Minimum optical phonon frequency, Poisson's ratio and volume per atom of crystals of space group Amm2

For 7 crystals of space group Amm2, the minimum optical phonon frequency, Poisson's ratio and volume per atom listed here come from calculations with rigid-ion Morse, carried out in LAMMPS.

\begin{tabular}{lrrr}
\hline
crystal & min. optical phonon at Γ (cm⁻¹) & Poisson's ratio & volume per atom (Å³) \\
\hline
BaSiO3 & 139 & 0.2702 & 13.360 \\
Li8TiGeO8 & 112 & 0.3328 & 9.970 \\
MgTiGeO5 & 104 & 0.2950 & 11.194 \\
Sr2ZrSnO6 & 81 & 0.2574 & 13.954 \\
Ba3SrSn2O8 & 81 & 0.2894 & 16.049 \\
MgZnSn4O10 & 60 & 0.2938 & 12.933 \\
ZnSiO3 & 52 & 0.2937 & 12.661 \\
\hline
\end{tabular}

In most cases, the crystals with the higher Poisson's ratio turn out to be the ones with the smaller volume per atom. The comparison between Ba3SrSn2O8 and BaSiO3 breaks the pattern. The Poisson's ratio is 0.2894 for Ba3SrSn2O8 and 0.2702 for BaSiO3, but the volume per atom of Ba3SrSn2O8, 16.049 Å³, is larger than the 13.360 Å³ found for BaSiO3. At one end of the range stands Li8TiGeO8, whose Poisson's ratio of 0.3328 is the highest here. At the other end is Sr2ZrSnO6, with 0.2574.

It is worth keeping in mind that such calculations do not reveal whether every one of these crystals can be synthesised. Some are known only as theoretical structures.